# Formation energy, volume per atom, product of resistivity and mean free path and basal-plane Drude plasma energy for a set of crystals of space group I4_1md

Here we give the formation energy, volume per atom, product of resistivity and mean free path and basal-plane Drude plasma energy of 8 crystals of space group I4_1md. The values come from r2SCAN calculations in the unnamed plane-wave code.

```
crystal,formation energy (eV/atom),volume per atom (Å³),resistivity × mean free path (×10⁻¹⁶ Ω m²),basal-plane Drude plasma energy (eV)
TiMoSi,0.176,16.175,22.1,2.807
WMoC,-0.053,12.296,11.9,4.859
WMoN,-0.225,11.988,9.1,5.329
ZrMoC,-0.372,14.812,19.6,2.800
TiMoC,-0.474,12.901,14.5,3.141
VMoN,-0.676,11.108,16.4,3.294
TiWN,-0.839,11.889,14.3,3.791
TiMoN,-0.913,11.967,13.4,3.537
```

The table shows a trend. When the volume per atom is larger, the formation energy is mostly higher too. WMoC and ZrMoC are a counterexample. With 14.812 Å³ against 12.296 Å³, ZrMoC has the larger volume per atom. But its formation energy is lower: -0.372 eV/atom, against -0.053 eV/atom for WMoC. WMoN and TiMoN are close in volume per atom, with 11.988 Å³ and 11.967 Å³. In formation energy they are far apart, at -0.225 eV/atom and -0.913 eV/atom. Split the table in two. The 4 crystals that contain nitrogen have a mean volume per atom of 11.738 Å³. The remaining ones average 14.046 Å³.